Selenium vacancies: defect formation energy, gap between filled and empty levels, outward shift of the neighbours and maximum shift of a host atom

Calculations with PBE+D3(BJ), performed in VASP, provide the defect formation energy, gap between filled and empty levels, outward shift of the neighbours and maximum shift of a host atom of the 9 selenium vacancies tabulated below.

```
crystal     crystal structure                                                defect  defect formation energy (eV)  gap between filled and empty levels (eV)  mean outward shift of neighbours (Å)  max. shift of a host atom (Å)
W3MoSe4S4                Pmm2   Se vacancy (next to 1 Mo and 2 W), cell of 23 atoms                          2.87                                       0.6                                -0.068                            0.1
Ga2In2Se3S               P3m1            Se vacancy (site 3 of 3), cell of 31 atoms                          2.99                                       0.2                                -0.147                            0.1
Sn4Se3S5                   Pm            Se vacancy (site 2 of 3), cell of 23 atoms                          1.27                                       0.1                                -0.002                            0.6
Mo4TeSe4S3                 Cm            Se vacancy (site 4 of 4), cell of 23 atoms                          3.12                                       0.1                                -0.038                            0.0
TiSn3Se4S4               P3m1            Se vacancy (site 3 of 4), cell of 35 atoms                          1.30                                       0.1                                 0.005                            0.6
ZrHfSe4                 P-3m1            Se vacancy (site 1 of 4), cell of 35 atoms                          3.14                                       0.0                                 0.304                            0.3
PtSeS                    P3m1            Se vacancy (site 2 of 2), cell of 23 atoms                          1.96                                       0.0                                 0.001                            0.0
Mo4TeSe3S4               P3m1            Se vacancy (site 1 of 3), cell of 35 atoms                          2.93                                       0.0                                -0.021                            0.0
HfSn2Se6                 C2/m  Se vacancy (next to 1 Hf and 2 Sn), cell of 26 atoms                          1.54                                       0.0                                 0.270                            0.3
```

Ordering the crystals by outward shift of the neighbours shows that the gap between filled and empty levels mostly runs the other way. Those with a larger outward shift of the neighbours usually have a smaller gap between filled and empty levels. Against this tendency, the Se vacancy in TiSn3Se4S4 has a larger outward shift of the neighbours than the Se vacancy in Mo4TeSe3S4 (0.005 Å and -0.021 Å) but a larger gap between filled and empty levels (0.1 eV and 0.0 eV). Among the entries, the Se vacancy in ZrHfSe4 has the largest outward shift of the neighbours, at 0.304 Å, and the Se vacancy in Ga2In2Se3S has the smallest outward shift of the neighbours, at -0.147 Å. Each defect is taken as neutral. The energies assume that atoms are exchanged with the pure elements.